### Substitution energy and distance to the site's neighbours for a set of point defects in crystals that contain zirconium: calculated values

The following table contains 17 point defects in crystals that contain zirconium. For each, the substitution energy and distance to the site's neighbours were computed with r2SCAN in the unnamed code.

| crystal | crystal structure | defect | substitution energy (eV) | mean distance to neighbours (Å) |
|---|---|---|---|---|
| ZrB2 | P6/mmm | V-doped, cell of 24 atoms | 1.777 | 2.4839 |
| ZrH2 | I4/mmm | O-doped, cell of 48 atoms | -3.894 | 2.1798 |
| Zr3InN2 | P6_3/mmc | O-doped, cell of 36 atoms | -1.541 | 2.3440 |
| ZrTiSe4 | – | Sb-doped, sheet, cell of 36 atoms | 2.430 | 2.8939 |
| ZrSiC2 | P3m1 | N-doped, cell of 48 atoms | -0.848 | 2.0085 |
| Zr5C3N2 | R-3m | Ti-doped, cell of 30 atoms | 0.550 | 2.2662 |
| ZrTiSi2Ge2 | C2 | Al-doped, cell of 36 atoms | 0.158 | 2.9631 |
| ZrHfAl4C5 | R3m | Cl-doped, cell of 33 atoms | -0.476 | 2.6725 |
| ZrSe2 | P2_1/c | N-doped, cell of 24 atoms | 1.580 | 2.2910 |
| Zr3TiPt4Si4 | Pm | Ni-doped, cell of 24 atoms | 0.792 | 2.7675 |
| BaSrZr2O6 | I-42m | Ta-doped, cell of 40 atoms | 2.485 | 2.0172 |
| Zr3GeO8 | Cmmm | In-doped, cell of 48 atoms | 7.225 | 2.1640 |
| Zr2Rh | I4/mcm | Au-doped, cell of 24 atoms | 0.438 | 2.8577 |
| ZrHfN | Pmn2_1 | Ta-doped, cell of 24 atoms | 0.649 | 2.1993 |
| Zr5TaGe4 | P4/m | Sb-doped, cell of 30 atoms | 0.647 | 2.8681 |
| ZrO2 | P2_1/c | Cd-doped, cell of 24 atoms | 11.427 | 2.2822 |
| ZrHfN2 | P-1 | Sc-doped, cell of 32 atoms | -0.840 | 2.2665 |

Of the crystals in the table, Cd-doped ZrO2 has the highest substitution energy at 11.427 eV, and O-doped ZrH2 the lowest at -3.894 eV. The distance to the site's neighbours and the substitution energy do not appear to be related in any systematic way here. Among the crystals in the table, 3 contain oxygen. Their mean substitution energy is 7.046 eV, while that of the rest is 0.102 eV. For Cd-doped ZrO2 and Sc-doped ZrHfN2, the distance to the site's neighbours values of 2.2822 Å and 2.2665 Å are nearly equal, whereas the substitution energy values of 11.427 eV and -0.840 eV are not.

Energies are reported for neutral defects, taking the pure elements as the reservoirs for exchanged atoms.